## Crystals that contain copper: band gap and mean nearest-neighbour distance

For 12 crystals that contain copper, VASP 6.6.1 calculations at the HSE06 level give the band gap and mean nearest-neighbour distance shown below. The column of mean atomic mass follows directly from each formula.

| crystal | band gap (eV) | mean atomic mass (u) | mean nearest-neighbour distance (Å) |
|---|---|---|---|
| Y2CuAgO4 (P-3m1) | 3.309 | 51.65 | 2.026 |
| MgCuAgSiSe4 (I-4) | 1.876 | 67.46 | 2.392 |
| AlGaCu2Se4 (I-4) | 1.809 | 67.46 | 2.415 |
| CuAg5As2S8 (C2) | 1.622 | 63.08 | 2.311 |
| CuAgBi2O4 (P-6m2) | 1.590 | 81.67 | 2.055 |
| CdCu2SnS4 (I-42m) | 1.234 | 60.81 | 2.379 |
| GaInCu2Se4 (I-4) | 1.142 | 78.44 | 2.454 |
| ZnCu2SiTe4 (I-42m) | 1.124 | 91.37 | 2.566 |
| InCd2CuSe4 (I-42m) | 1.069 | 89.88 | 2.534 |
| Al2CuAgTe4 (P1) | 0.788 | 91.97 | 2.600 |
| AlCuTe2 (Ama2) | 0.723 | 86.43 | 2.585 |
| NbCu3Te4 (I-42m) | 0.481 | 99.24 | 2.605 |

Crystals with a larger mean nearest-neighbour distance mostly have a smaller band gap. MgCuAgSiSe4 and CuAgBi2O4 break the pattern. The mean nearest-neighbour distance of MgCuAgSiSe4 is larger (2.392 Å against 2.055 Å), but its band gap is larger (1.876 eV against 1.590 eV). Averaged over the 4 crystals that contain tellurium, the band gap is 0.779 eV. Over the remaining crystals it is 1.706 eV.